### Calculated values for films with (001) faces, electron affinity, band gap and ionisation energy

This memo covers 9 films with (001) faces. Their electron affinity, band gap and ionisation energy come from SCAN calculations run in VASP 6.6.1 and are given in the table that follows. Before these calculations, all structures had been relaxed with PBE.

```
crystal        crystal structure                    film  electron affinity (eV)  band gap (eV)  ionisation energy (eV)
GeO2(001)               P4_12_12                   7.3 Å                     6.2            2.3                     8.5
SiO2(001)               P4_12_12                   7.1 Å                     4.6            3.9                     8.5
TiO2(001)                   Pbcn                   7.4 Å                     4.5            2.5                     7.0
ZnAs(001)                   Pbca                  11.5 Å                     4.1            0.8                     4.9
Si5Te2O8(001)                  –  9 Å, Te at the surface                     4.1            1.8                     5.9
SiGeO4(001)               P2_1/c                   7.1 Å                     4.0            3.6                     7.6
SnTe(001)              rock salt                   9.6 Å                     3.9            0.3                     4.2
PbSe(001)              rock salt                   9.3 Å                     3.8            1.0                     4.7
TlI(001)               rock salt                  10.7 Å                     3.0            2.7                     5.7
```

- The table shows a positive tendency between ionisation energy and band gap. A higher ionisation energy mostly comes with a larger band gap.
- When GeO2(001) and TlI(001) are compared, the tendency is reversed: GeO2(001) has the higher ionisation energy, 8.5 eV against 5.7 eV, yet its band gap is smaller, 2.3 eV against 2.7 eV.
- Group the rows into the 5 crystals that contain oxygen and the rest. The first group has a mean band gap of 2.8 eV, the second a mean of 1.2 eV.